### Table of distance to the site's neighbours and maximum gap near the Fermi level for point defects in crystals that contain antimony

Using PBE in GPAW 26.7.0, we calculate the distance to the site's neighbours and maximum gap near the Fermi level for each of 8 point defects in crystals that contain antimony. The table shows the values.

```
crystal       crystal structure                             defect  mean distance to neighbours (Å)  max. gap near the Fermi level (eV)
Al4SbAs2P                  P3m1         Ge-doped, cell of 32 atoms                             2.46                               0.680
NbFeSb             half-Heusler         Ti-doped, cell of 24 atoms                             2.60                               0.484
Al3SbAs2                  I-4m2         Sn-doped, cell of 30 atoms                             2.64                               0.846
InSbSe3                       –                     16.7% P, sheet                             2.64                               0.601
ScGe2SbSe5                    –  Cd-doped, sheet, cell of 36 atoms                             2.89                               0.877
Bi2Sb4Te6Se3                  –                      25% Sn, sheet                             3.02                               0.426
SnBiSbS4                      –  Br-doped, sheet, cell of 28 atoms                             3.11                               0.612
BiSbTe2Se                     –   I-doped, sheet, cell of 20 atoms                             3.32                               0.525
```

The distance to the site's neighbours is largest for I-doped BiSbTe2Se, at 3.32 Å, and smallest for Ge-doped Al4SbAs2P, at 2.46 Å. No clear tendency connects maximum gap near the Fermi level and distance to the site's neighbours in the table.